Crystals that contain iridium and their Fermi velocity, elastic constant C44 and Debye temperature

For 12 crystals that contain iridium, the Fermi velocity, elastic constant C44 and Debye temperature were calculated with PBEsol. The program used was GPAW. The table below shows the results.

```
crystal      structure  mean Fermi velocity (×10⁵ m/s)  C44 (GPa)  elastic Debye temperature (K)
LiIn2Ir        Heusler                           8.999       77.7                            265
LiBeCuIr         F-43m                           8.662       91.0                            390
LiAl2Ir        Heusler                           7.793      111.3                            411
TaIr            P4/mmm                           6.436      152.1                            331
NbRhIr2         P4/mmm                           6.065      245.1                            472
IrRu2        CdI2 type                           6.025      212.2                            533
ZrIr3       Cu3Au type                           5.238      221.9                            405
TiTaIrMo         F-43m                           4.812      103.5                            397
MnIrSb    half-Heusler                           4.348       51.1                            256
ZrTiIrMo         F-43m                           3.627       74.4                            371
TiIrWMo          F-43m                           3.616      123.2                            393
TiVIrMo          F-43m                           3.202      101.2                            451
```

IrRu2 has the highest Debye temperature, 533 K. MnIrSb has the lowest, 256 K. Crystals with a higher Debye temperature mostly have a higher elastic constant C44 as well. This is a tendency, not a strict rule. The tendency does not hold for TiVIrMo and TaIr. For TiVIrMo, the Debye temperature is 451 K and the elastic constant C44 is 101.2 GPa. For TaIr, they are 331 K and 152.1 GPa. So TiVIrMo has the higher Debye temperature but the lower elastic constant C44. Although LiAl2Ir and ZrIr3 are almost equal in Debye temperature (411 K, 405 K), they differ clearly in elastic constant C44 (111.3 GPa, 221.9 GPa).